The table below gives the minimum direct gaps of 10 crystals that contain lead, calculated with PBEsol in GPAW. The calculations used crystal structures that had previously been relaxed with rev-vdW-DF2. The mean atomic mass follows from the formula alone and was not calculated.

| crystal | minimum direct gap (eV) | mean atomic mass (u) |
|---|---|---|
| PbSe (rock salt) | 0.316 | 143.09 |
| Sn2Pb2Te3Se (Pm) | 0.504 | 139.20 |
| Pb4Se3S (Pmm2) | 0.700 | 137.22 |
| HgPbSeS (R3m) | 0.794 | 129.71 |
| PbBr2 (P6_3mc) | 2.387 | 122.34 |
| PbO (P4/nmm) | 2.088 | 111.60 |
| SnPbO2 (P2_1/m) | 1.877 | 89.48 |
| SnPbO2 (Pma2) | 1.774 | 89.48 |
| SnPbO2 (P4mm) | 1.770 | 89.48 |
| TiPbCl6 (R3) | 2.008 | 58.47 |

The minimum direct gap is largest for PbBr2 and smallest for PbSe, at 2.387 eV and 0.316 eV. Crystals with a larger minimum direct gap tend, on the whole, to have a lower mean atomic mass. This does not hold for PbBr2 and SnPbO2 (P2_1/m). The minimum direct gap of PbBr2 is larger, at 2.387 eV against 1.877 eV, but its mean atomic mass is higher, at 122.34 u against 89.48 u. Comparing PbO with SnPbO2 (Pma2) gives a further counterexample: the minimum direct gap is 2.088 eV for PbO and 1.774 eV for SnPbO2 (Pma2), whereas the mean atomic mass is 111.60 u for PbO and 89.48 u for SnPbO2 (Pma2), so the mean atomic mass of PbO is higher despite its larger minimum direct gap. The 4 crystals that contain selenium have a mean minimum direct gap of 0.579 eV, the others one of 1.984 eV.